We calculate the mean nearest-neighbour distance and energy above the bulk of 8 sheets that contain sulfur with MACE-MPA-0+D3(BJ), using MACE, and collect the values in the table below.

| crystal | form | mean nearest-neighbour distance (Å) | energy above the bulk (J/m²) |
|---|---|---|---|
| Sn2Se3S | single layer | 2.6580 | 0.4 |
| Hf2Se3S | single layer | 2.6053 | 0.4 |
| HfSn3S8 | 3 layers | 2.5622 | 0.4 |
| ZrS2 | 3 layers | 2.5619 | 0.4 |
| HfTiS4 | single layer | 2.4571 | 0.4 |
| Al2SeS | 4 layers | 2.3811 | 0.2 |
| GaS | 4 layers | 2.3423 | 0.3 |
| SiS2 | single layer | 2.1376 | 0.2 |

The largest mean nearest-neighbour distance belongs to Sn2Se3S (2.6580 Å), the smallest to SiS2 (2.1376 Å). Crystals with a larger mean nearest-neighbour distance mostly have a higher energy above the bulk as well. The tendency does not hold between Al2SeS and GaS: the mean nearest-neighbour distance is 2.3811 Å for Al2SeS and 2.3423 Å for GaS, but the energy above the bulk is 0.2 J/m² for Al2SeS and 0.3 J/m² for GaS, so Al2SeS has the lower energy above the bulk.